We calculated the minimum direct gaps of 9 crystals of four elements with PBEsol, using VASP 6.6.1, and the results are given below. The geometries used here came from an earlier relaxation with PBE. The mean atomic mass was not a calculated result but followed from the formula.

<table>
<tr><th>crystal</th><th>mean atomic mass (u)</th><th>minimum direct gap (eV)</th></tr>
<tr><td>SiGeN2O (P2_1)</td><td>29</td><td>3.6</td></tr>
<tr><td>BaSrZr2O6 (P4/mmm)</td><td>50</td><td>3.4</td></tr>
<tr><td>Sc2GaInO6 (Cm)</td><td>37</td><td>3.1</td></tr>
<tr><td>Sr3ZrSn2O9 (P-3m1)</td><td>49</td><td>3.0</td></tr>
<tr><td>Sr3BAsO3 (P6_3/mmc)</td><td>50</td><td>2.0</td></tr>
<tr><td>Ti2CdGeO6 (R3)</td><td>38</td><td>1.8</td></tr>
<tr><td>BaSn2PbO6 (I-42m)</td><td>68</td><td>1.3</td></tr>
<tr><td>LaInCu2O4 (C2/m)</td><td>56</td><td>1.1</td></tr>
<tr><td>Ba3ZnP2Te (P4/mmm)</td><td>95</td><td>0.6</td></tr>
</table>

For minimum direct gap, the extremes were SiGeN2O at 3.6 eV and Ba3ZnP2Te at 0.6 eV. Where the minimum direct gap was larger, the mean atomic mass was usually lower. A counterexample was BaSrZr2O6 compared with Ti2CdGeO6. Its minimum direct gap of 3.4 eV exceeded the 1.8 eV of Ti2CdGeO6, but its mean atomic mass of 50 u was higher than the 38 u of Ti2CdGeO6.